Calculations with HSEsol in VASP 6.6.1 gave minimum direct gaps for 8 crystals that contain niobium, as tabulated below. The calculations used structures previously relaxed with PBEsol. Mean atomic mass comes directly from the chemical formula, not from the calculations.

| crystal | mean atomic mass (u) | minimum direct gap (eV) |
|---|---|---|
| NbAlO4 (P-4m2) | 30.65 | 3.54 |
| NaNb2CuO6 (R3) | 36.83 | 2.03 |
| Li2TaNbO6 (R3) | 38.37 | 4.99 |
| Sr2ScNbO6 (Amm2) | 40.91 | 2.95 |
| Li2NbBiO6 (R3) | 41.18 | 3.04 |
| Ba3CaNb2O9 (P6_3/mmc) | 52.12 | 4.72 |
| Ba2LaNbO6 (Fm-3m) | 60.25 | 4.54 |
| NbCoSn (half-Heusler) | 90.18 | 1.70 |

At the top of the minimum direct gap range is Li2TaNbO6 with 4.99 eV. At the bottom is NbCoSn with 1.70 eV. Knowing mean atomic mass gives no clear indication of minimum direct gap for these crystals.